The following table reports the distance to the site's neighbours and change in volume per atom of 11 point defects in crystals that contain antimony. All values were computed at the SevenNet-0 level with SevenNet 0.13.0.

```
crystal      crystal structure                                                                 defect  mean distance to neighbours (Å)  change in volume (%)
AlIn3SbAsP2                 Pm                                                               8.33% Zn                             2.53                  -1.9
In5BiSb4                  Imm2                                                                 25% Se                             2.83                  -1.0
YbBiSb                    Amm2                                             Si-doped, cell of 36 atoms                             3.51                  -0.6
Li6BiSb                   R-3m   Te-doped, −0.5% biaxial strain in the (0001) plane, cell of 32 atoms                             2.83                  -0.5
NiSb                 NiAs type                                                                 25% Fe                             2.59                  -0.3
AlGaSbP                     Cm  Zn-doped, −1.5% biaxial strain in the (10-10) plane, cell of 36 atoms                             2.49                   0.0
Na6HgSb                  P-6m2                                             Sn-doped, cell of 48 atoms                             3.41                   0.0
GaSb               zinc blende                                                               12.5% Ag                             2.74                   0.8
FeSb3                     Im-3                                             Cu-doped, cell of 32 atoms                             2.65                   1.0
Cd2Sn2Sb3P                  C2                                                                 25% Bi                             2.97                   3.3
Ga3SbAs2                  P3m1                                                               16.7% Pb                             2.96                   8.6
```

The change in volume per atom ranges from -1.9 % for AlIn3SbAsP2 with 8.33% Zn to 8.6 % for Ga3SbAs2 with 16.7% Pb. We find no systematic dependence of the distance to the site's neighbours on the change in volume per atom among these crystals.